The table lists mean nearest-neighbour distance and surface energy for 10 films with (100) faces that contain nickel. All values were obtained from PET-OMat-S calculations in UPET 0.3.1.

| crystal | crystal structure | film | mean nearest-neighbour distance (Å) | surface energy (J/m²) |
|---|---|---|---|---|
| Sc2InNi2(100) | P4/mbm | 7.1 Å | 2.58 | 1.379 |
| Co2NiSi6(100) | Immm | 5.7 Å | 2.31 | 1.584 |
| NiGe(100) | Pnma | 5.4 Å | 2.34 | 1.517 |
| NiPtSiGe(100) | Pmn2_1 | 5.2 Å | 2.35 | 1.238 |
| Al2CoNi(100) | I4/mmm | 4.1 Å | 2.47 | 1.825 |
| LiNiO2(100) | C2/m | 7.1 Å | 1.90 | 1.205 |
| NiCu2Ag(100) | I-4m2 | 7.4 Å | 2.55 | 1.430 |
| NiCu6(100) | C2/m | 12.6 Å | 2.50 | 1.654 |
| NiIrSiGe(100) | Pmn2_1 | 7.1 Å | 2.34 | 1.642 |
| CoNi2(100) | C2/m | 6.0 Å | 2.46 | 2.172 |

We see no systematic dependence of surface energy on mean nearest-neighbour distance here. A mean surface energy of 1.860 J/m² is found for the 3 crystals that contain cobalt. The remaining crystals average 1.438 J/m².